This memo collects calculated densities for 9 crystals of two elements. The calculations were run with LDA in VASP 6.6.1. The mean atomic mass column follows from the chemical formula and does not depend on the calculations.

```json
[
  {"crystal": "LiF (wurtzite)", "mean atomic mass (u)": 13.0, "density (g/cm³)": 2.4},
  {"crystal": "Ca3Mg (P-6m2)", "mean atomic mass (u)": 36.1, "density (g/cm³)": 1.8},
  {"crystal": "Cu2O (Pn-3m)", "mean atomic mass (u)": 47.7, "density (g/cm³)": 6.5},
  {"crystal": "TiCo3 (Cu3Au type)", "mean atomic mass (u)": 56.2, "density (g/cm³)": 8.9},
  {"crystal": "WO3 (P4/nmm)", "mean atomic mass (u)": 58.0, "density (g/cm³)": 7.0},
  {"crystal": "Li5Os3 (I4/mmm)", "mean atomic mass (u)": 75.7, "density (g/cm³)": 10.5},
  {"crystal": "AsTe (P4/mmm)", "mean atomic mass (u)": 101.3, "density (g/cm³)": 7.6},
  {"crystal": "InPd (CsCl type)", "mean atomic mass (u)": 110.6, "density (g/cm³)": 11.0},
  {"crystal": "PbTe (CsCl type)", "mean atomic mass (u)": 167.4, "density (g/cm³)": 9.5}
]
```

In most cases, a higher density goes together with a higher mean atomic mass. One exception: LiF has a higher density than Ca3Mg (2.4 g/cm³ against 1.8 g/cm³), while the mean atomic mass of LiF is lower (13.0 u against 36.1 u).

The volume per atom explains the result. At 34.2 Å³, the atoms of Ca3Mg take up more room than those of LiF, at 9.2 Å³. Since density is mean atomic mass divided by volume per atom, this makes Ca3Mg the less dense crystal despite its heavier atoms. The density ranges from 1.8 g/cm³ for Ca3Mg to 11.0 g/cm³ for InPd.